The table holds 10 crystals of the NiAs type with their Young's modulus, longitudinal speed of sound, lattice parameter c and bulk modulus, all calculated with LDA using SIESTA.

```
crystal	Young's modulus (GPa)	longitudinal speed of sound (km/s)	c (Å)	bulk modulus (GPa)
AuSn	67.5	3.360	5.53	100.8
InTe	64.2	3.482	7.53	50.1
SnSe	56.9	3.643	7.49	53.1
CdSe	50.2	3.802	6.54	78.9
SnS	63.6	4.100	7.29	57.2
PdTe	74.6	4.102	5.56	120.8
GeSe	84.0	4.358	6.93	64.6
WN	346.4	5.919	5.61	408.1
HfN	448.5	6.118	5.36	297.9
NbS	288.1	7.200	6.57	209.0
```

InTe has the largest lattice parameter c in the table (7.53 Å), and HfN has the smallest lattice parameter c (5.36 Å). On the whole the bulk modulus falls as the lattice parameter c rises, with some exceptions. WN and AuSn do not fit the trend: lattice parameter c 5.61 Å against 5.53 Å, yet bulk modulus 408.1 GPa against 100.8 GPa, so the bulk modulus of WN is higher. PdTe and WN have nearly the same lattice parameter c (5.56 Å and 5.61 Å), but clearly different bulk moduli (120.8 GPa and 408.1 GPa). Mean lattice parameter c: 6.99 Å over the 3 crystals that contain selenium, 6.21 Å over all others.